10 crystals of space group Pa-3 are listed below with their minimum optical phonon frequency, maximum zone-centre phonon frequency without LO shift and mean nearest-neighbour distance. All values were calculated with PBE in VASP.

| crystal | min. optical phonon at Γ (cm⁻¹) | max. phonon at Γ, no LO shift (cm⁻¹) | mean nearest-neighbour distance (Å) |
|---|---|---|---|
| RuSe2 | 131.1 | 267.0 | 2.495 |
| HgO2 | 41.1 | 757.4 | 1.793 |
| NiAs2 | 98.8 | 260.8 | 2.406 |
| OsSe2 | 116.2 | 263.1 | 2.498 |
| GaSb2 | 28.1 | 150.4 | 2.862 |
| RuTe2 | 98.6 | 222.6 | 2.674 |
| GeO2 | 172.3 | 657.8 | 1.948 |
| PdAs2 | 87.1 | 249.1 | 2.484 |
| CdS2 | 48.3 | 477.4 | 2.303 |
| PtAs2 | 97.5 | 270.9 | 2.477 |

HgO2 sits at the bottom in mean nearest-neighbour distance with 1.793 Å. GaSb2 sits at the top with 2.862 Å. In most cases, the mean nearest-neighbour distance is smaller where the maximum zone-centre phonon frequency without LO shift is higher. Compare RuSe2 and NiAs2: maximum zone-centre phonon frequency without LO shift 267.0 cm⁻¹ against 260.8 cm⁻¹, mean nearest-neighbour distance 2.495 Å against 2.406 Å. Despite the higher maximum zone-centre phonon frequency without LO shift, RuSe2 has the larger mean nearest-neighbour distance. Down the group, in the series NiAs2 2.406 Å, PdAs2 2.484 Å, PtAs2 2.477 Å, the mean nearest-neighbour distance follows no single direction.